### Density of states near the Fermi level and bulk modulus of crystals of space group P6_3/mmc that contain phosphorus

Each of the 7 crystals of space group P6_3/mmc that contain phosphorus in the table was calculated with PBEsol in VASP, and the table gives the resulting density of states near the Fermi level and bulk modulus.

```
crystal  DOS within 0.2 eV of the Fermi level (states/eV per atom)  bulk modulus (GPa)
YP                                                             0.0                70.4
Li2CuP                                                         0.1                65.9
SrCuP                                                          0.1                73.4
BaAuP                                                          0.2                67.6
ScP                                                            0.2                79.4
NbP                                                            0.5               147.2
Ru2P3                                                          0.6               169.2
```

As a rule, though not without exceptions, the bulk modulus is higher for crystals whose density of states near the Fermi level is higher. The tendency does not hold for BaAuP and SrCuP. Although the density of states near the Fermi level of BaAuP is higher (0.2 states/eV per atom compared with 0.1 states/eV per atom), its bulk modulus of 67.6 GPa is lower than the 73.4 GPa of SrCuP. The highest bulk modulus in the table belongs to Ru2P3 (169.2 GPa), the lowest to Li2CuP (65.9 GPa).